## Fermi velocity and mean nearest-neighbour distance in a set of crystals of space group R-3m that contain oxygen

Listed here are 6 crystals of space group R-3m that contain oxygen with their Fermi velocity and mean nearest-neighbour distance, calculated at the AM05 level using SIESTA.

| crystal | mean Fermi velocity (×10⁵ m/s) | mean nearest-neighbour distance (Å) |
|---|---|---|
| LiVO2 | 2.89 | 2.01 |
| CuAuO2 | 3.29 | 1.90 |
| LiTiO2 | 3.82 | 2.06 |
| CoPtO2 | 5.43 | 1.91 |
| LiMoO2 | 6.71 | 2.07 |
| LiWO2 | 7.40 | 2.08 |

The table shows a general trend of higher Fermi velocities in crystals with larger mean nearest-neighbour distances. The tendency does not hold for LiVO2 and CuAuO2. The mean nearest-neighbour distance is 2.01 Å for LiVO2 and 1.90 Å for CuAuO2, so it is larger for LiVO2, whereas the Fermi velocity of LiVO2 (2.89 ×10⁵ m/s) is lower than that of CuAuO2 (3.29 ×10⁵ m/s). LiWO2 has the largest mean nearest-neighbour distance in the table, at 2.08 Å, while CuAuO2 has the smallest, at 1.90 Å.